**Exercise: mean nearest-neighbour distance and minimum direct gap for a set of crystals that contain iodine**

The mean nearest-neighbour distance and minimum direct gap of 7 crystals that contain iodine appear in the table that follows. They come from calculations with MS2, carried out in VASP 6.6.1. The mean atomic mass is simply worked out from the formula, and so stands apart from the calculated values.

| crystal | structure | mean nearest-neighbour distance (Å) | minimum direct gap (eV) | mean atomic mass (u) |
|---|---|---|---|---|
| In3I2Br | P-6m2 | 3.3793 | 1.1 | 113.0 |
| KAs4IO6 | P6/mmm | 2.0831 | 3.3 | 46.8 |
| Li6MgI8 | Fm-3m | 2.9497 | 4.1 | 72.1 |
| KI | CsCl type | 3.7156 | 4.4 | 83.0 |
| RbI | CsCl type | 3.8388 | 4.5 | 106.2 |
| RbI | rock salt | 3.7079 | 4.5 | 106.2 |
| CsI | CsCl type | 3.9949 | 4.6 | 129.9 |

Crystals with a larger mean nearest-neighbour distance tend, on the whole, to have a larger minimum direct gap as well. Compare In3I2Br with KAs4IO6: In3I2Br has the larger mean nearest-neighbour distance, 3.3793 Å as against 2.0831 Å, and yet its minimum direct gap (1.1 eV) is smaller than that of KAs4IO6 (3.3 eV). Down one group of the periodic table the minimum direct gap rises at every step: KI 4.4 eV, RbI (CsCl type) 4.5 eV, CsI 4.6 eV. Of all the crystals listed, CsI has the largest minimum direct gap (4.6 eV) and In3I2Br the smallest (1.1 eV).